Net spin moment per atom and band gap on the k-point mesh of crystals of three elements

For 8 crystals of three elements, the net spin moment per atom and band gap on the k-point mesh were calculated with r2SCAN using VASP, and the results are given below. The crystal structures used here had been relaxed beforehand with PBE+U. Gaps under 0.1 eV are given as zero. Unlike the other columns, the mean atomic mass is determined by the composition alone and does not come from the calculations.

| crystal | structure | net moment per atom (μB) | mean atomic mass (u) | gap on the k-point mesh (eV) |
|---|---|---|---|---|
| NaCo4F13 | I-4 | 0.00 | 28.09 | 1.4 |
| Na6MnO5 | I4mm | 0.25 | 22.74 | 1.2 |
| VZn2O4 | Imma | 0.00 | 35.10 | 0.7 |
| TlCo3O4 | I4/m | 0.00 | 55.65 | 0.1 |
| FeAuO3 | Cm | 0.02 | 60.16 | 0.0 |
| MnRu2O4 | I4_1/amd | 0.43 | 45.87 | 0.0 |
| Mn2Te3O9 | P6_3/m | 0.57 | 45.48 | 0.0 |
| LiMn8O13 | R-3 | 1.41 | 29.75 | 0.0 |

A tendency is seen for the net spin moment per atom to be smaller where the band gap on the k-point mesh is larger. An exception to this tendency is Na6MnO5: its band gap on the k-point mesh is larger than that of TlCo3O4 (1.2 eV against 0.1 eV), yet its net spin moment per atom is larger (0.25 μB against 0.00 μB).